**Calculated band gap, formation energy and bulk modulus for crystals of four elements**

Using CP2K with PBE+D3, the band gap, formation energy and bulk modulus were calculated for 13 crystals of four elements. The table below shows what came out. We should keep in mind that the mean atomic mass is not a calculated result. It is simply read off from the formula.

| crystal | band gap (eV) | mean atomic mass (u) | formation energy (eV/atom) | bulk modulus (GPa) |
|---|---|---|---|---|
| InBiSb6Te12 (Pm) | 0.00 | 129 | -0.1698 | 30.9 |
| NaLaBiI (P4/mmm) | 0.00 | 124 | -1.2274 | 35.4 |
| LiIn2AgTe4 (I-4) | 0.78 | 107 | -0.5543 | 35.3 |
| Cd4Hg2Se5S (P3m1) | 0.00 | 106 | -0.4704 | 48.6 |
| Cd2Hg2TeS3 (P3m1) | 0.00 | 106 | -0.3592 | 49.8 |
| NaLaAsI (P4/mmm) | 0.00 | 91 | -1.4095 | 43.9 |
| Na2CuAgI4 (P-42m) | 1.57 | 91 | -0.8570 | 20.4 |
| Cs3RbBr2Cl2 (I4/mmm) | 4.33 | 89 | -2.0602 | 10.6 |
| CsRb3Br2Cl2 (I4/mmm) | 4.37 | 78 | -2.0497 | 11.7 |
| Ga4SbAs2P (P-42m) | 0.00 | 73 | -0.3080 | 60.7 |
| Zn2Cd2TeS3 (P3m1) | 0.00 | 72 | -0.6526 | 57.2 |
| Al2Ga3Sb3N2 (Imm2) | 0.00 | 66 | -0.1268 | 71.6 |
| InBPN (P3m1) | 0.00 | 43 | -0.1969 | 130.5 |

As a rule, crystals with a higher bulk modulus have a smaller band gap, though the rule does not hold in every case. LiIn2AgTe4 does not follow this pattern. Its bulk modulus of 35.3 GPa is higher than the 30.9 GPa of InBiSb6Te12, yet its band gap, 0.78 eV, is larger than that of InBiSb6Te12 (0.00 eV). Of all the crystals in the table, InBPN has the highest bulk modulus, at 130.5 GPa, and Cs3RbBr2Cl2 has the lowest bulk modulus, at 10.6 GPa.